# Formation energy, density of states near the Fermi level and lattice parameter a across crystals of space group P-6m2 that contain selenium, calculated values

The table below lists the formation energy, density of states near the Fermi level and lattice parameter a of 9 crystals of space group P-6m2 that contain selenium, which I calculated with PBE+D3(BJ) in VASP 6.6.1.

| crystal | formation energy (eV/atom) | DOS within 0.2 eV of the Fermi level (states/eV per atom) | a (Å) |
|---|---|---|---|
| VWSe4 | -0.6235 | 0.26 | 3.2854 |
| BiSbSe4 | -0.0299 | 0.68 | 3.9125 |
| ReMoSe4 | -0.3807 | 0.56 | 3.2637 |
| VTeSe | -0.4731 | 0.66 | 3.4090 |
| TiMoSe4 | -0.8213 | 0.23 | 3.3556 |
| PtMoSe4 | -0.2581 | 0.53 | 3.3573 |
| VMoSe4 | -0.6857 | 0.26 | 3.2851 |
| LiGaSe2 | -0.3692 | 0.48 | 3.7158 |
| GaAgTeSe | -0.0374 | 0.35 | 3.7090 |

Of all entries, BiSbSe4 shows the largest lattice parameter a (3.9125 Å), while ReMoSe4 shows the smallest lattice parameter a (3.2637 Å). Sorting the table by lattice parameter a puts most crystals in a similar order by formation energy, so a larger lattice parameter a usually means a higher formation energy. Not every crystal fits. Compared with ReMoSe4, TiMoSe4 has a larger lattice parameter a (3.3556 Å versus 3.2637 Å) but a lower formation energy (-0.8213 eV/atom versus -0.3807 eV/atom).